Results for crystals of space group P-62m: density and volume per atom

The table lists the density and volume per atom of 13 crystals of space group P-62m, calculated with PET-OMAD-S in UPET 0.3.1. The column for mean atomic mass was derived from the chemical formula, not calculated.

| crystal | density (g/cm³) | volume per atom (Å³) | mean atomic mass (u) |
|---|---|---|---|
| SrSb | 4.82 | 36.068 | 104.69 |
| SrAs | 4.51 | 29.895 | 81.27 |
| SrP | 3.59 | 27.453 | 59.30 |
| LaMgTl | 7.45 | 27.328 | 122.53 |
| CaCdPb | 7.39 | 26.934 | 119.90 |
| CaInGe | 5.26 | 23.945 | 75.84 |
| ZrTi5 | 5.17 | 17.681 | 55.09 |
| Ti3P2Se3 | 5.27 | 17.421 | 55.31 |
| Ta6AsP5 | 11.61 | 15.685 | 109.62 |
| ZrRuP | 8.30 | 14.895 | 74.42 |
| Y3CF5 | 4.86 | 14.193 | 41.52 |
| Nb2RuN3 | 8.89 | 10.234 | 54.82 |
| TaV5N6 | 8.27 | 8.696 | 43.31 |

Ta6AsP5 had the highest density in the table (11.61 g/cm³), and SrP had the lowest density (3.59 g/cm³). Volume per atom and density tended to move in opposite directions: where the volume per atom was larger, the density was mostly lower. LaMgTl and Y3CF5 did not follow this tendency. LaMgTl had the larger volume per atom of the two (27.328 Å³ against 14.193 Å³), but its density of 7.45 g/cm³ was higher than the 4.86 g/cm³ of Y3CF5. LaMgTl had more room per atom than Y3CF5, yet it was denser. The reason was the mean atomic mass, which was 122.53 u for LaMgTl and 41.52 u for Y3CF5.